The linear thermal expansion coefficient at 300 K, elastic constant C13, shear modulus and Poisson's ratio shown in the table for 16 crystals that contain sodium are not measured but computed, using PET-OMAD-S as implemented in UPET.

```json
[
  {"crystal": "NaSnN", "structure": "P6_3mc", "linear thermal expansion at 300 K (×10⁻⁶/K)": 15.7, "C13 (GPa)": 9.36, "shear modulus (GPa)": 41, "Poisson's ratio": 0.210},
  {"crystal": "NaCaP", "structure": "P-62m", "linear thermal expansion at 300 K (×10⁻⁶/K)": 21.7, "C13 (GPa)": 22.15, "shear modulus (GPa)": 30, "Poisson's ratio": 0.216},
  {"crystal": "NaYS2", "structure": "R-3m", "linear thermal expansion at 300 K (×10⁻⁶/K)": 24.0, "C13 (GPa)": 23.87, "shear modulus (GPa)": 32, "Poisson's ratio": 0.224},
  {"crystal": "NaLiSe", "structure": "P4/nmm", "linear thermal expansion at 300 K (×10⁻⁶/K)": 29.1, "C13 (GPa)": 19.92, "shear modulus (GPa)": 21, "Poisson's ratio": 0.230},
  {"crystal": "NaPN2", "structure": "I-42d", "linear thermal expansion at 300 K (×10⁻⁶/K)": 5.4, "C13 (GPa)": 102.83, "shear modulus (GPa)": 87, "Poisson's ratio": 0.236},
  {"crystal": "Na2HgO2", "structure": "I4/mmm", "linear thermal expansion at 300 K (×10⁻⁶/K)": 25.1, "C13 (GPa)": 20.67, "shear modulus (GPa)": 28, "Poisson's ratio": 0.242},
  {"crystal": "NaScSe2", "structure": "R-3m", "linear thermal expansion at 300 K (×10⁻⁶/K)": 18.1, "C13 (GPa)": 25.49, "shear modulus (GPa)": 28, "Poisson's ratio": 0.246},
  {"crystal": "NaYO2", "structure": "R-3m", "linear thermal expansion at 300 K (×10⁻⁶/K)": 15.0, "C13 (GPa)": 33.56, "shear modulus (GPa)": 48, "Poisson's ratio": 0.263},
  {"crystal": "NaAlSi", "structure": "P4/nmm", "linear thermal expansion at 300 K (×10⁻⁶/K)": 21.1, "C13 (GPa)": 19.06, "shear modulus (GPa)": 22, "Poisson's ratio": 0.264},
  {"crystal": "KNaTe", "structure": "P4/nmm", "linear thermal expansion at 300 K (×10⁻⁶/K)": 31.5, "C13 (GPa)": 12.87, "shear modulus (GPa)": 9, "Poisson's ratio": 0.266},
  {"crystal": "NaNO3", "structure": "R-3c", "linear thermal expansion at 300 K (×10⁻⁶/K)": 50.5, "C13 (GPa)": 17.33, "shear modulus (GPa)": 15, "Poisson's ratio": 0.271},
  {"crystal": "NaSbTe2", "structure": "R-3m", "linear thermal expansion at 300 K (×10⁻⁶/K)": 27.6, "C13 (GPa)": 19.14, "shear modulus (GPa)": 16, "Poisson's ratio": 0.273},
  {"crystal": "BaNaP", "structure": "P-62m", "linear thermal expansion at 300 K (×10⁻⁶/K)": 15.6, "C13 (GPa)": 22.48, "shear modulus (GPa)": 19, "Poisson's ratio": 0.274},
  {"crystal": "NaNbO3", "structure": "R-3", "linear thermal expansion at 300 K (×10⁻⁶/K)": 14.1, "C13 (GPa)": 30.65, "shear modulus (GPa)": 38, "Poisson's ratio": 0.292},
  {"crystal": "NaHF2", "structure": "R-3m", "linear thermal expansion at 300 K (×10⁻⁶/K)": 33.1, "C13 (GPa)": 26.88, "shear modulus (GPa)": 11, "Poisson's ratio": 0.338},
  {"crystal": "NaLaS2", "structure": "R-3m", "linear thermal expansion at 300 K (×10⁻⁶/K)": -1.0, "C13 (GPa)": 48.49, "shear modulus (GPa)": 20, "Poisson's ratio": 0.358}
]
```

As a tendency, the crystals whose linear thermal expansion coefficient at 300 K is larger show a lower shear modulus, even if a few do not fit. A counterexample is provided by NaYS2, whose linear thermal expansion coefficient at 300 K of 24.0 ×10⁻⁶/K is larger than the -1.0 ×10⁻⁶/K of NaLaS2, while its shear modulus (32 GPa) is nevertheless higher than the 20 GPa of NaLaS2. NaNO3 stands out with a linear thermal expansion coefficient at 300 K of 50.5 ×10⁻⁶/K, the largest in the table, while the linear thermal expansion coefficient at 300 K of NaLaS2, at -1.0 ×10⁻⁶/K, is the smallest.